### Calculated outward shift of the neighbours, maximum gap near the Fermi level and maximum shift of a host atom of carbon vacancies

The following table gives the outward shift of the neighbours, maximum gap near the Fermi level and maximum shift of a host atom of 8 carbon vacancies, as calculated with PBE in Quantum ESPRESSO 7.5.

| crystal | crystal structure | defect | mean outward shift of neighbours (Å) | max. gap near the Fermi level (eV) | max. shift of a host atom (Å) |
|---|---|---|---|---|---|
| SiC | P6_3mc | C vacancy (site 3 of 3), cell of 47 atoms | 0.01 | 0.613 | 0.071 |
| HfSiC2 | P3m1 | C vacancy (next to 1 Hf and 3 Si), cell of 31 atoms | 0.03 | 0.282 | 0.222 |
| In2CS | R3m | C vacancy, cell of 27 atoms | 0.04 | 0.758 | 0.733 |
| Y3C2I | P-3m1 | C vacancy, cell of 23 atoms | 0.10 | 0.242 | 0.105 |
| C | diamond | C vacancy, cell of 31 atoms | 0.12 | 1.854 | 0.119 |
| CO2 | P4_12_12 | C vacancy, cell of 23 atoms | 0.13 | 6.118 | 0.176 |
| Si3Pb2C5 | C2 | C vacancy (site 3 of 3), cell of 29 atoms | 0.17 | 0.646 | 0.263 |
| CaSc2CO2 | I4/mmm | C vacancy, cell of 29 atoms | 0.43 | 0.401 | 0.426 |

The largest maximum gap near the Fermi level in the table was found for the C vacancy in CO2 (6.118 eV), the smallest for the C vacancy in Y3C2I (0.242 eV). The values in the table gave no indication that the maximum gap near the Fermi level depended on the outward shift of the neighbours in a systematic way.